Using Quantum ESPRESSO 7.5 with WC, we computed minimum direct gaps for 7 crystals of four elements. The values follow. Prior to these runs, each structure was relaxed with PBE. Unlike the other columns, the mean atomic mass follows from the formula alone.

```
crystal	structure	minimum direct gap (eV)	mean atomic mass (u)
BaCaZr2O6	P4/mmm	3.46	45.6
LaLuAl2O6	P4/mmm	3.35	46.4
BaCaHf2O6	Imm2	4.04	63.0
Cs2GePbCl6	P4/mmm	1.32	75.8
ZrHfPb2O6	P4/mmm	2.26	78.0
Cs2GePbBr6	P4/mmm	1.00	102.5
Cs2GePbI6	P4/mmm	0.80	130.7
```

A larger minimum direct gap mostly goes with a lower mean atomic mass. One case against the tendency is BaCaHf2O6 versus BaCaZr2O6: minimum direct gap 4.04 eV against 3.46 eV, but mean atomic mass 63.0 u against 45.6 u, so the mean atomic mass of BaCaHf2O6 is higher. The minimum direct gap drops steadily down the group (Cs2GePbCl6 1.32 eV, Cs2GePbBr6 1.00 eV, Cs2GePbI6 0.80 eV). Of all entries, BaCaHf2O6 has the largest minimum direct gap, at 4.04 eV, and Cs2GePbI6 the smallest, at 0.80 eV. The 4 crystals that contain lead have a mean minimum direct gap of 1.34 eV, the others one of 3.62 eV. Some of these crystals exist only on paper, and calculations of this kind do not show which can be made.